## Table of elastic constant C44, elastic constant C11, minimum optical phonon frequency and shear modulus for crystals that contain antimony

In the table I have put together the elastic constant C44, elastic constant C11, minimum optical phonon frequency and shear modulus of 18 crystals that contain antimony. I calculated every value myself in UPET 0.3.1 at the PET-OMat-S level.

```
crystal,structure,C44 (GPa),C11 (GPa),min. optical phonon at Γ (cm⁻¹),shear modulus (GPa)
VGaSb,P3_112,76.05,208.49,85.66,73.6
ScPdSb,half-Heusler,59.27,151.87,160.52,49.3
Hf3Nb3SnSb,R3,51.88,171.88,77.05,37.6
Al2SbP,P-4m2,43.43,119.56,95.91,35.1
Ga6Sb3As2P,P3m1,28.96,96.43,31.59,31.6
Al4BSb2As3,R3m,28.52,94.86,37.61,30.6
Ga4InSb3P2,R3m,26.12,95.27,32.30,29.8
GaInSbP,R3m,24.94,95.97,47.43,29.2
Ga2InSbAs2,I-4m2,37.58,92.93,54.13,28.8
VOsSb,half-Heusler,19.54,190.24,163.74,25.0
La2BiSb,R-3m,38.36,78.56,83.11,24.4
Li3Sb,Fm-3m,44.72,43.03,160.71,23.4
YMgBiSb,P4/nmm,21.88,74.03,48.89,22.3
Bi2SbTe3,P-3m1,34.70,87.93,55.62,20.6
La2CuRuSb4,P-4m2,13.80,101.20,26.82,19.7
Ga2InBSb4,P3m1,5.50,74.62,14.71,13.4
AlSb2P3,I-4m2,3.83,67.41,21.29,10.8
In4Sb2PN,R3m,9.92,51.27,12.07,8.1
```

As far as I can see, the elastic constant C44 tends to be higher where the minimum optical phonon frequency is higher, with some exceptions. I noticed at least one case that does not fit. With 163.74 cm⁻¹, the minimum optical phonon frequency of VOsSb is higher than the 54.13 cm⁻¹ of Ga2InSbAs2, but the elastic constant C44 of VOsSb is lower, at 19.54 GPa against 37.58 GPa. I found the highest minimum optical phonon frequency for VOsSb, at 163.74 cm⁻¹, while the lowest belongs to In4Sb2PN, at 12.07 cm⁻¹.